# Calculated Fermi velocity, band gap, density of states near the Fermi level and volume per atom of crystals that contain magnesium

To get a feel for how such data can be read, we start from a table of 7 crystals that contain magnesium. Their Fermi velocity, band gap, density of states near the Fermi level and volume per atom were calculated with TPSS in VASP 6.6.1.

```
crystal                mean Fermi velocity (×10⁵ m/s)  band gap (eV)  DOS within 0.2 eV of the Fermi level (states/eV per atom)  volume per atom (Å³)
YMg (CsCl type)                                  3.04          0.000                                                        1.3                 27.17
MgAgSn (half-Heusler)                           10.02          0.000                                                        0.4                 22.89
MgAuSn (half-Heusler)                           10.10          0.000                                                        0.3                 22.63
MgZnSn (half-Heusler)                            9.06          0.000                                                        0.2                 21.77
MgAg (CsCl type)                                12.66          0.000                                                        0.3                 18.17
MgAg3 (Cu3Au type)                              12.77          0.000                                                        0.3                 17.46
MgGaAgPt (F-43m)                                10.29          0.000                                                        0.3                 16.25
```

There is a clear inverse trend between the volume per atom and the Fermi velocity. On the whole, the crystals with a larger volume per atom show a lower Fermi velocity. Not every pair follows the trend, however. MgAgSn has a larger volume per atom than MgZnSn, with 22.89 Å³ compared with 21.77 Å³, but its Fermi velocity of 10.02 ×10⁵ m/s is higher than the 9.06 ×10⁵ m/s of MgZnSn.

If we separate the crystals that contain silver from the others, we find a mean volume per atom of 18.69 Å³ for these 4 and 23.86 Å³ for the remaining ones. Reading down the column, we find that the volume per atom is largest for YMg, at 27.17 Å³, and smallest for MgGaAgPt, at 16.25 Å³.